## Mean nearest-neighbour distance, minimum direct gap and ionisation energy: results for films with (11-20) faces that contain nitrogen

This table holds mean nearest-neighbour distance, minimum direct gap and ionisation energy for 12 films with (11-20) faces that contain nitrogen. The calculations used PBE as implemented in Quantum ESPRESSO 7.5.

| crystal | crystal structure | film | mean nearest-neighbour distance (Å) | minimum direct gap (eV) | ionisation energy (eV) |
|---|---|---|---|---|---|
| In3AsPN(11-20) | P3m1 | 6.1 Å | 2.37 | 0.627 | 4.89 |
| AlB3N4(11-20) | P3m1 | 6.8 Å | 1.55 | 2.271 | 5.37 |
| BN(11-20) | wurtzite | 7.7 Å | 1.50 | 4.252 | 6.63 |
| InAlN2(11-20) | R3m | 6.7 Å | 1.91 | 1.142 | 5.26 |
| ScAlN2(11-20) | P3m1 | 8.3 Å | 1.91 | 2.159 | 4.27 |
| ZnSiN2(11-20) | R3m | 4.6 Å | 1.75 | 1.454 | 5.55 |
| Al2In2P3N(11-20) | – | 8 Å, N at the surface | 2.18 | 0.967 | 5.12 |
| ScAlGaN3(11-20) | P3m1 | 6.1 Å | 1.93 | 0.836 | 4.34 |
| AlGa2N3(11-20) | P3m1 | 4.8 Å | 1.86 | 1.345 | 5.39 |
| Y2ScInN4(11-20) | R-3m | 8.5 Å | 2.23 | 0.539 | 3.40 |
| GaInAsN(11-20) | P3m1 | 5.6 Å | 2.17 | 0.690 | 4.78 |
| ZnCdBrN(11-20) | R3m | 5.2 Å | 2.11 | 1.003 | 4.99 |

Across the table, the ionisation energy ranges from 3.40 eV for Y2ScInN4(11-20) to 6.63 eV for BN(11-20). Crystals with a larger mean nearest-neighbour distance mostly have a lower ionisation energy. Compare Al2In2P3N(11-20) and ScAlN2(11-20). Al2In2P3N(11-20) has a larger mean nearest-neighbour distance (2.18 Å, against 1.91 Å for ScAlN2(11-20)), but a higher ionisation energy (5.12 eV, against 4.27 eV).